We start with a table of 8 crystals of space group R3m. Its columns show the formation energy, volume per atom and shear modulus, each calculated with VASP 6.6.1 at the PBE level. With PBE, calculated volumes usually come out slightly too large, so the densities are slightly too low.

```
crystal     formation energy (eV/atom)  volume per atom (Å³)  shear modulus (GPa)
Zn3Ga2O6                        −1.586                 11.60                   47
ZnGeN2                          −0.007                 11.98                   74
ZrHfPb2O6                       −2.547                 14.83                   57
Zr2NiPtSn2                      −0.847                 20.73                   67
Si9Sn                            0.073                 21.77                   50
Zn2SeS                          −0.743                 21.85                   30
Zn4CdSeS4                       −0.720                 21.91                   26
BiSb                            −0.009                 34.42                   17
```

In most cases, a crystal whose volume per atom is larger has a lower shear modulus. Compare Zr2NiPtSn2 with Zn3Ga2O6. Although Zr2NiPtSn2 has the larger volume per atom of the two (20.73 Å³ and 11.60 Å³), its shear modulus of 67 GPa is higher than the 47 GPa of Zn3Ga2O6. Si9Sn and Zn4CdSeS4 have nearly the same volume per atom (21.77 Å³ and 21.91 Å³), but their shear modulus differs clearly: 50 GPa against 26 GPa.